### Calculated change in volume per atom, distance to the site's neighbours and maximum gap near the Fermi level for germanium-doped crystals

For 13 germanium-doped crystals I calculated the change in volume per atom, distance to the site's neighbours and maximum gap near the Fermi level with r2SCAN, using the unnamed code, and collected the results below.

| crystal | crystal structure | defect | change in volume (%) | mean distance to neighbours (Å) | max. gap near the Fermi level (eV) |
|---|---|---|---|---|---|
| La3Au3Bi4 | I-43d | Ge-doped, cell of 40 atoms | −0.8 | 2.660 | 0.52 |
| AlIn5As2P4 | Cm | Ge-doped, cell of 36 atoms | 0.7 | 2.560 | 0.94 |
| Al2In3SbAs4 | Cm | Ge-doped, cell of 30 atoms | −0.3 | 2.545 | 0.34 |
| Ga2S3 | P6_1 | Ge-doped, cell of 30 atoms | 1.2 | 2.409 | 1.06 |
| CdCu2SiS4 | Pmn2_1 | Ge-doped, cell of 32 atoms | 0.9 | 2.241 | 1.25 |
| GaAlN2 | P3m1 | Ge-doped, cell of 32 atoms | 1.7 | 1.962 | 2.76 |
| In2Si2O7 | C2/m | Ge-doped, cell of 44 atoms | 3.9 | 1.960 | 1.51 |
| ScGaIn2O6 | R3 | Ge-doped, cell of 40 atoms | 0.7 | 1.950 | 2.82 |
| Sr2SnO4 | Cmce | Ge-doped, cell of 28 atoms | −3.3 | 1.924 | 3.56 |
| GaInN2 | Cm | Ge-doped, cell of 36 atoms | 0.6 | 1.918 | 0.65 |
| Bi2O3 | P31c | Ge-doped, cell of 40 atoms | 0.5 | 1.801 | 1.16 |
| Ca2In2O5 | Ima2 | Ge-doped, cell of 36 atoms | −0.5 | 1.794 | 1.48 |
| SrRuP2O8 | C2/m | Ge-doped, cell of 36 atoms | 1.3 | 1.751 | 0.77 |

There is no clear trend linking change in volume per atom to maximum gap near the Fermi level among these crystals.